Computed values for crystals that contain sulfur: Fermi velocity and density of states near the Fermi level

The table below gives the Fermi velocity and density of states near the Fermi level of 6 crystals that contain sulfur, calculated with revPBE in GPAW. All crystal structures were relaxed beforehand with PBEsol. The mean atomic mass requires no calculation, being determined by the formula.

```
crystal    structure  mean atomic mass (u)  mean Fermi velocity (×10⁵ m/s)  DOS within 0.2 eV of the Fermi level (states/eV per atom)
GaCuSO          P3m1                    45                            3.60                                                        0.3
RbS2          I4/mmm                    50                            2.44                                                        1.1
LuS        rock salt                   104                            9.52                                                        0.4
LuS        NiAs type                   104                            4.70                                                        0.6
LuS         wurtzite                   104                            1.99                                                        1.5
LuS      zinc blende                   104                            6.21                                                        0.5
```

The Fermi velocity ranges from 1.99 ×10⁵ m/s for LuS (wurtzite) to 9.52 ×10⁵ m/s for LuS (rock salt). Crystals with a higher Fermi velocity tend to have a lower density of states near the Fermi level. LuS (zinc blende) is an exception: its Fermi velocity is higher than that of GaCuSO (6.21 ×10⁵ m/s against 3.60 ×10⁵ m/s), yet its density of states near the Fermi level is higher (0.5 states/eV per atom against 0.3 states/eV per atom).